Density of states near the Fermi level, density and mean nearest-neighbour distance of crystals that contain titanium

This memo covers 9 crystals that contain titanium. For each one the table gives the density of states near the Fermi level, density and mean nearest-neighbour distance, calculated with PBE in SIESTA 5.4.2.

```
crystal       structure  DOS within 0.2 eV of the Fermi level (states/eV per atom)  density (g/cm³)  mean nearest-neighbour distance (Å)
Ti3P2S3           P-62m                                                      0.277             3.66                                 2.45
Ti4AlSiC2            Pm                                                      0.449             4.15                                 2.18
ZrTi3Si3Ge           Pm                                                      0.307             5.05                                 2.55
TiMoSi2            Pmm2                                                      0.470             5.62                                 2.63
Ti3Ag        Cu3Au type                                                      1.847             6.07                                 2.90
ZrTi2MoC4          C2/m                                                      0.349             6.28                                 2.18
ZrHfTiN3           I4mm                                                      0.355             8.76                                 2.19
Ti2TaPd3Ge3        Amm2                                                      0.525             9.36                                 2.58
Ti2AgPt          P4/mmm                                                      1.314            10.11                                 2.79
```

Density of states near the Fermi level and mean nearest-neighbour distance broadly move together. Most crystals with a higher density of states near the Fermi level also have a larger mean nearest-neighbour distance. An example against the trend: Ti4AlSiC2 has a higher density of states near the Fermi level than ZrTi3Si3Ge, 0.449 states/eV per atom compared with 0.307 states/eV per atom, and still a smaller mean nearest-neighbour distance, 2.18 Å compared with 2.55 Å. No crystal in the table exceeds Ti3Ag in density of states near the Fermi level (1.847 states/eV per atom), and none falls below Ti3P2S3 (0.277 states/eV per atom).